We consider 8 crystals that contain lead. Their densities of states near the Fermi level were computed in GPAW 26.7.0 at the LDA level and are listed below. A prior relaxation with PBEsol provided the crystal structures. Unlike the other columns, the mean atomic mass requires no calculation. The formula determines it.

| crystal | structure | DOS within 0.2 eV of the Fermi level (states/eV per atom) | mean atomic mass (u) |
|---|---|---|---|
| Sc4ZnPb | P-6m2 | 1.41 | 75 |
| SiPb5C2 | P3m1 | 0.47 | 136 |
| PtPb2 | I4/mcm | 0.54 | 203 |
| Pb5Sb | R32 | 0.49 | 193 |
| CrSiPb | C2 | 0.85 | 96 |
| Ge2SnPb2C | I-4m2 | 0.29 | 115 |
| RhPb2 | I4/mcm | 0.53 | 172 |
| Si3Sn2Pb3 | P3m1 | 0.15 | 118 |

For these crystals, the mean atomic mass and the density of states near the Fermi level appear to be unrelated. The density of states near the Fermi level spans a range from 0.15 states/eV per atom for Si3Sn2Pb3 to 1.41 states/eV per atom for Sc4ZnPb.